# Data brief: maximum gap near the Fermi level and maximum atomic spin moment of point defects in crystals that contain nitrogen

For each of 12 point defects in crystals that contain nitrogen, the table gives the maximum gap near the Fermi level and maximum atomic spin moment as calculated with SCAN in VASP 6.6.1. The geometries used were relaxed with r2SCAN in advance.

| crystal | crystal structure | defect | max. gap near the Fermi level (eV) | max. spin moment of an atom (μB) |
|---|---|---|---|---|
| TaNO | P2_1/c | P-doped, cell of 24 atoms | 0.686 | 0.29 |
| GaAl3N4 | P3m1 | Al vacancy (site 3 of 3), cell of 31 atoms | 1.496 | 0.56 |
| SiGeN2O | P2_1 | 25% As | 1.943 | 0.39 |
| NaNO2 | Imm2 | Na interstitial, cell of 33 atoms | 2.259 | 0.23 |
| Ba3SrH6Se12N2 | P-6 | P-doped, cell of 24 atoms | 0.358 | 0.44 |
| GeN2 | Pa-3 | O-doped, cell of 24 atoms | 1.247 | 0.56 |
| SiGe5N8 | Pm | 20% In | 1.509 | 0.27 |
| YAlN2 | R-3m | Hg-doped, cell of 28 atoms | 1.222 | 0.11 |
| ScAl2N3 | Cm | 8.33% C | 2.199 | 0.32 |
| Si2SnN4 | P2_1/m | B-doped, cell of 28 atoms | 2.237 | 0.28 |
| Si3N4 | P31c | Zn-doped, cell of 28 atoms | 4.512 | 0.40 |
| ScAlN2 | R3m | Sc vacancy, cell of 27 atoms | 1.668 | 0.56 |

No clear link between the maximum atomic spin moment and the maximum gap near the Fermi level appears in these data.